Comparison of crystals that contain germanium by calculated minimum direct gaps

For 11 crystals that contain germanium, the minimum direct gaps were calculated with r2SCAN using GPAW 26.7.0, and the results are given in the table. The calculations were carried out on structures that had already been relaxed with PBEsol. No calculation is required for the mean atomic mass, which is determined by the formula.

| crystal | mean atomic mass (u) | minimum direct gap (eV) |
|---|---|---|
| Li2GeO3 (Cmc2_1) | 22 | 4.484 |
| Si2GeSnO8 (Cmm2) | 31 | 3.193 |
| TiGe2SnO6 (P4mm) | 41 | 2.892 |
| Hf2GeSnO8 (C2/m) | 56 | 2.552 |
| TaAlGe2O6 (Fm-3m) | 45 | 2.389 |
| Si3Ge (P3m1) | 39 | 1.015 |
| Li2ZnGe (F-43m) | 38 | 0.983 |
| SiGe5 (Imm2) | 65 | 0.885 |
| CsTlGe2Cl6 (P4/mmm) | 70 | 0.719 |
| SiGe (Ama2) | 50 | 0.673 |
| SiGe7 (P3m1) | 67 | 0.382 |

Values of the minimum direct gap range from 0.382 eV for SiGe7 to 4.484 eV for Li2GeO3. Crystals with a larger minimum direct gap tend to have a lower mean atomic mass. Counter to the trend, Hf2GeSnO8 shows a mean atomic mass of 56 u, which is higher than the 38 u found for Li2ZnGe, even though Hf2GeSnO8 has the larger minimum direct gap (2.552 eV against 0.983 eV). In the comparison of SiGe5 with SiGe, a similar deviation is observed. The larger minimum direct gap is found for SiGe5, with 0.885 eV against 0.673 eV, while the mean atomic mass of SiGe5, 65 u, is higher than the 50 u calculated for SiGe.